Here are the change in volume per atom and distance to the site's neighbours of 9 point defects in crystals that contain phosphorus, as obtained from PBEsol calculations with VASP.

```
crystal,crystal structure,defect,change in volume (%),mean distance to neighbours (Å)
Ga5Sb2AsP2,R3m,20% Zn,-2.06,2.558
Li4HgP2,R-3m,"Zn-doped, cell of 28 atoms",-1.96,2.541
SrZrPI,R3m,"Na-doped, cell of 28 atoms",-0.77,2.819
Ga6SbAs3P2,P3m1,"Si-doped, cell of 36 atoms",-0.09,2.394
Li2Fe2AsP,P4mm,12.5% Mg,0.61,2.752
GaB4P5,Cm,"Be-doped, cell of 30 atoms",1.15,2.074
CoP,Pnma,"Cu-doped, cell of 32 atoms",1.16,2.457
MgCuPI,Pmm2,12.5% Te,2.15,2.669
InP,wurtzite,"Te-doped, cell of 36 atoms",2.32,2.857
```

There is no clear trend between the change in volume per atom and the distance to the site's neighbours here. Be-doped GaB4P5 sits at the low end with a distance to the site's neighbours of 2.074 Å, and Te-doped InP at the high end with 2.857 Å. For the 3 crystals that contain gallium, the mean distance to the site's neighbours comes to 2.342 Å, compared with 2.683 Å for all other entries.